We calculated the ionisation energy, electron affinity and band gap of 9 films that contain oxygen with BLYP, using VASP, and collected the results in the table below. We took structures that had already been relaxed with PBEsol.

| crystal | crystal structure | film | ionisation energy (eV) | electron affinity (eV) | band gap (eV) |
|---|---|---|---|---|---|
| InCu3O2(0001) | R-3m | 13.0 Å | 4.1 | 3.7 | 0.441 |
| HfSiO4(010) | Cmmm | 9.8 Å | 6.7 | 5.6 | 1.081 |
| BiVO4(001) | I4_1/a | 11.6 Å | 7.0 | 4.9 | 2.137 |
| BiAsO4(001) | I4_1/a | 8.7 Å | 7.1 | 4.4 | 2.719 |
| ZrTiO4(100) | I-4m2 | 7.8 Å | 6.6 | 3.6 | 3.009 |
| YNbO4(001) | P2/c | 10.5 Å | 7.1 | 3.6 | 3.501 |
| MgTiO3(0001) | R-3 | 18.5 Å | 5.8 | 2.2 | 3.535 |
| HfO2(100) | – | 7 Å, O at the surface | 5.6 | 1.9 | 3.648 |
| ZrGeO4(001) | I4_1/a | 10.5 Å | 7.4 | 3.5 | 3.892 |

The band gap and the electron affinity mostly move in opposite directions here. A crystal with a larger band gap usually has a smaller electron affinity. For BiVO4(001) against InCu3O2(0001) it works the other way: the larger band gap belongs to BiVO4(001) (2.137 eV against 0.441 eV), but the electron affinity of BiVO4(001) is larger (4.9 eV against 3.7 eV).